### Results for point defects in crystals that contain arsenic: distance to the site's neighbours and change in volume per atom

Calculations with MACE-MPA-0 in MACE gave the distance to the site's neighbours and change in volume per atom of the 13 point defects in crystals that contain arsenic shown below.

| crystal | crystal structure | defect | mean distance to neighbours (Å) | change in volume (%) |
|---|---|---|---|---|
| Ga5InAs6 | Pm | Si-doped, cell of 48 atoms | 2.40 | -0.1 |
| GaAs | I-4m2 | 3.7% Si, −2% biaxial strain in the (001) plane | 2.42 | -0.4 |
| Na3AsSe3 | R3c | Ge-doped, cell of 28 atoms | 2.45 | 0.4 |
| Be2SiGeAs4 | I-4 | Al-doped, cell of 40 atoms | 2.46 | 1.0 |
| Al3Sb2As | P3m1 | 25% Si | 2.50 | -3.4 |
| RuAs2 | Pnnm | Ir-doped, cell of 24 atoms | 2.50 | 0.2 |
| Ga3As2P | Pmm2 | S-doped, cell of 24 atoms | 2.50 | -0.8 |
| Al4SbAs3 | P-42m | 12.5% Si, +1.5% biaxial strain in the (001) plane | 2.51 | -1.1 |
| CdSiAs2 | I-42d | Zn-doped, cell of 32 atoms | 2.53 | -1.2 |
| AlGa5As6 | Pm | Sn-doped, cell of 24 atoms | 2.63 | 1.5 |
| KMgAs | P6_3mc | Sb-doped, cell of 24 atoms | 2.75 | 0.2 |
| Al2SbAs | P-4m2 | Te-doped, cell of 32 atoms | 2.75 | 1.3 |
| CeAs | rock salt | 25% Zr | 2.91 | -7.1 |

The data give no clear trend of change in volume per atom with distance to the site's neighbours. At the two ends of the range in change in volume per atom stand Sn-doped AlGa5As6, with 1.5 %, and CeAs with 25% Zr, with -7.1 %.